Calculated density and volume per atom of elemental crystals

We calculated the density and volume per atom of 6 elemental crystals with PET-MAD-S 1.6+D3(BJ) in UPET and list the results below.

```
crystal,density (g/cm³),volume per atom (Å³)
I (Cmce),5.2,40.400
Te (P3_121),6.1,34.913
Br (Cmce),4.2,31.262
Cl (Cmce),2.2,26.553
N (Pa-3),1.1,21.638
N (R-3c),1.1,21.172
```

Crystals with a higher density tend to have a larger volume per atom as well. Compared with I, Te has a higher density (6.1 g/cm³ against 5.2 g/cm³) but a smaller volume per atom (34.913 Å³ against 40.400 Å³), contrary to the trend. In g/cm³, the density is 1.6605 times the mean atomic mass in u divided by the volume per atom in Å³. Among these crystals, the volume per atom is largest for I (40.400 Å³) and smallest for N (R-3c) (21.172 Å³).